# Density of states near the Fermi level, degree of spin polarisation near the Fermi level and net spin moment per atom of crystals of space group P3m1

Take 9 crystals of space group P3m1. Their density of states near the Fermi level, degree of spin polarisation near the Fermi level and net spin moment per atom, as listed below, were obtained from r2SCAN+rVV10 calculations in VASP. The atoms were not relaxed in these runs. That step had been done before, with rev-vdW-DF2. The mean atomic mass is the exception among the columns. It follows from the formula alone.

```
crystal    DOS within 0.2 eV of the Fermi level (states/eV per atom)  degree of spin polarisation (%)  net moment per atom (μB)  mean atomic mass (u)
NbReTe4                                                          0.6                             12.6                      0.22                 131.6
ZrVMoS6                                                          0.3                             50.9                      0.12                  47.8
TiVPtSe6                                                         0.4                             51.8                      0.13                  85.3
VWSe2S2                                                          0.1                             54.6                      0.15                  76.1
CrAsCl                                                           0.7                             64.2                      1.19                  54.1
Re2Te3Se                                                         0.5                             65.0                      0.30                 139.0
ZrVPtSe6                                                         0.3                             67.3                      0.14                  90.1
ZrTiVS6                                                          0.2                             82.0                      0.11                  42.5
VGe2SbTe5                                                        0.4                             84.6                      0.24                 106.2
```

In the table, CrAsCl has the largest net spin moment per atom. That value is 1.19 μB. At the other end sits ZrTiVS6, with 0.11 μB. Put the net spin moment per atom next to the density of states near the Fermi level. Where the net spin moment per atom is larger, the density of states near the Fermi level is mostly higher as well. VWSe2S2 and ZrVMoS6 break the pattern. The net spin moment per atom of VWSe2S2 is larger: 0.15 μB against 0.12 μB. But its density of states near the Fermi level is lower: 0.1 states/eV per atom against 0.3 states/eV per atom.